The table below lists the minimum direct gaps of 16 crystals that contain zirconium, calculated with r2SCAN in GPAW 26.7.0. The mean atomic mass is given by the formula alone, so it is not a calculated result.

<table>
<tr><th>crystal</th><th>structure</th><th>minimum direct gap (eV)</th><th>mean atomic mass (u)</th></tr>
<tr><td>ZrHfO4</td><td>I4_1/amd</td><td>4.04</td><td>55.62</td></tr>
<tr><td>Zr2HfGeO8</td><td>C222</td><td>4.24</td><td>46.80</td></tr>
<tr><td>ZrTiO4</td><td>R-3m</td><td>2.22</td><td>33.85</td></tr>
<tr><td>Zr2TiPb3O9</td><td>Cmmm</td><td>2.94</td><td>66.39</td></tr>
<tr><td>ZrSiO4</td><td>I4_1/amd</td><td>5.46</td><td>30.55</td></tr>
<tr><td>ZrTiO4</td><td>P2_12_12</td><td>3.15</td><td>33.85</td></tr>
<tr><td>KCaZrTaO6</td><td>F-43m</td><td>3.26</td><td>44.73</td></tr>
<tr><td>ZrSO</td><td>P4/nmm</td><td>1.20</td><td>46.43</td></tr>
<tr><td>Zr2HfPb3O9</td><td>Cmmm</td><td>2.87</td><td>75.10</td></tr>
<tr><td>ZrHf3O8</td><td>Amm2</td><td>5.07</td><td>62.89</td></tr>
<tr><td>ZrSnPb2O6</td><td>R3m</td><td>3.45</td><td>72.03</td></tr>
<tr><td>ZrHf2GeO8</td><td>P2</td><td>4.40</td><td>54.07</td></tr>
<tr><td>ZrSnO4</td><td>C2</td><td>3.36</td><td>45.66</td></tr>
<tr><td>ZrHfGe2O6</td><td>P4/mmm</td><td>1.73</td><td>51.10</td></tr>
<tr><td>BaCaZrHfO6</td><td>F-43m</td><td>3.98</td><td>54.31</td></tr>
<tr><td>Mg2ZrSiO6</td><td>R3</td><td>5.35</td><td>26.39</td></tr>
</table>

In this table, the minimum direct gap and the mean atomic mass are not related in any clear way. The minimum direct gap ranges from 1.20 eV for ZrSO to 5.46 eV for ZrSiO4.